The following table holds the transverse speed of sound, Young's modulus and lattice parameter a of 15 crystals of space group Pm. The values come from calculations in tblite 0.8.0 with GFN1-xTB.

| crystal | transverse speed of sound (km/s) | Young's modulus (GPa) | a (Å) |
|---|---|---|---|
| SiGe4Sn2Pb | 2.0 | 58.3 | 7.048 |
| AlGa5As5P | 2.5 | 74.1 | 6.999 |
| AlGa2BiP4 | 2.6 | 76.0 | 7.039 |
| Al8As5P3 | 3.1 | 81.9 | 6.808 |
| Al2Ga4As3P3 | 2.9 | 82.9 | 6.916 |
| Al2AsP | 3.3 | 85.9 | 6.799 |
| AlGa3In2P6 | 2.9 | 86.2 | 6.981 |
| Al3GaP4 | 3.7 | 91.8 | 6.468 |
| Al7GaP8 | 3.9 | 93.7 | 6.455 |
| Nb2Mo2Se5S | 2.4 | 98.8 | 6.370 |
| Al4GaInB2P8 | 3.6 | 101.2 | 7.580 |
| Si6SnC | 3.7 | 111.5 | 6.297 |
| HfSi5N8 | 3.6 | 147.3 | 7.943 |
| Si5SnN8 | 4.4 | 188.9 | 7.827 |
| Si7SnC8 | 5.8 | 310.1 | 5.519 |

In the table, the transverse speed of sound of Si7SnC8 (5.8 km/s) is the highest, and that of SiGe4Sn2Pb (2.0 km/s) the lowest. Crystals with a higher Young's modulus tend to have a higher transverse speed of sound. Compared with Al8As5P3, Nb2Mo2Se5S has a higher Young's modulus (98.8 GPa against 81.9 GPa) but a transverse speed of sound that is lower (2.4 km/s against 3.1 km/s). This pair runs against the tendency.